# Volume per atom and density for crystals that contain silicon

For 11 crystals that contain silicon, the volume per atom and density below were calculated with PBEsol+D3(BJ) using the unnamed plane-wave code. The formula, not the calculation, gives the mean atomic mass.

\begin{tabular}{lrrrr}
\hline
crystal & structure & volume per atom (Å³) & density (g/cm³) & mean atomic mass (u) \\
\hline
SiC & zinc blende & 10.2 & 3.28 & 20.05 \\
Si3N4 & P-43m & 9.7 & 3.42 & 20.04 \\
SiO2 & Ama2 & 14.7 & 2.27 & 20.03 \\
NiSi & P2\_13 & 10.8 & 6.67 & 43.39 \\
SiO2 & I4\_122 & 14.7 & 2.27 & 20.03 \\
SiC & P6\_3mc & 10.2 & 3.28 & 20.05 \\
Ta2Si & I4/mcm & 15.4 & 14.05 & 129.99 \\
ZrSi2 & Cmcm & 15.7 & 5.19 & 49.13 \\
TaSi2 & P6\_222 & 13.9 & 9.47 & 79.04 \\
Mn3Si & Fm-3m & 10.5 & 7.63 & 48.22 \\
Mo5Si3 & I4/mcm & 13.7 & 8.57 & 70.50 \\
\hline
\end{tabular}

A higher mean atomic mass tends to go with a higher density. The tendency fails for SiC (zinc blende) compared with Si3N4: mean atomic mass 20.05 u against 20.04 u, yet density 3.28 g/cm³ against 3.42 g/cm³, so its density is lower despite its higher mean atomic mass. Although its atoms are heavier, SiC (zinc blende) is the less dense of the two because they take up more room: 10.2 Å³ per atom against 9.7 Å³ for Si3N4.